Calculated minimum direct gaps of crystals that contain titanium

My calculations with AM05 in SIESTA gave the minimum direct gaps of the 16 crystals that contain titanium shown in the table. All structures were taken from an earlier relaxation with PBEsol. The mean atomic mass in the table is not a result of my calculations. It follows directly from the formula of each crystal.

| crystal | structure | mean atomic mass (u) | minimum direct gap (eV) |
|---|---|---|---|
| TiMnO3 | R-3 | 30.2 | 1.276 |
| Ba2Zr2Ti3O12 | R-3 | 41.7 | 3.008 |
| TiSiO4 | P2 | 23.3 | 3.995 |
| Sr2CaTi3O9 | P4/mmm | 33.5 | 2.239 |
| BaTi2PbO6 | Fm-3m | 53.6 | 1.852 |
| ZrTiO4 | C2/m | 33.8 | 3.379 |
| Ca2ZrTiO6 | Fm-3m | 31.5 | 2.414 |
| TiSn2Pb3O9 | Pm | 70.1 | 1.792 |
| Li2La2Ti3O10 | I4/mmm | 35.0 | 2.221 |
| CaTiAl2O6 | P4/mmm | 23.8 | 0.905 |
| ZrHf2TiO8 | Amm2 | 52.0 | 2.874 |
| Zr2HfTiO8 | Pmm2 | 44.7 | 1.774 |
| MgTiAs2S6 | R3 | 41.4 | 1.063 |
| HfTiO4 | P-42_1m | 48.4 | 2.404 |
| TiCoSb | half-Heusler | 76.2 | 1.828 |
| Sr2ZrTiO6 | Fm-3m | 41.0 | 2.382 |

As far as this table shows, the minimum direct gap does not follow the mean atomic mass in any obvious way. I found the largest minimum direct gap for TiSiO4, at 3.995 eV, while the smallest belongs to CaTiAl2O6, at 0.905 eV.